The density and lattice parameter a of crystals of space group F-43m that contain iridium

Calculations with PBE in VASP 6.6.1 provided the density and lattice parameter a of 9 crystals of space group F-43m that contain iridium, which are listed in the table below.

| crystal | density (g/cm³) | a (Å) |
|---|---|---|
| Pt2Ir | 17.8 | 6.01 |
| GaIr4Ru | 16.3 | 7.27 |
| NaIrRe4 | 16.2 | 7.32 |
| Ta4IrGe | 15.0 | 7.60 |
| PtIrSi4 | 9.7 | 6.99 |
| IrReS4 | 9.5 | 7.07 |
| PdIrSi4 | 8.0 | 6.99 |
| LiIrP4 | 6.1 | 7.04 |
| Na4CdIr | 5.1 | 8.02 |

With 8.02 Å, the lattice parameter a of Na4CdIr is the largest in the table. That of Pt2Ir, 6.01 Å, is the smallest. The values in the table reveal no clear connection between lattice parameter a and density.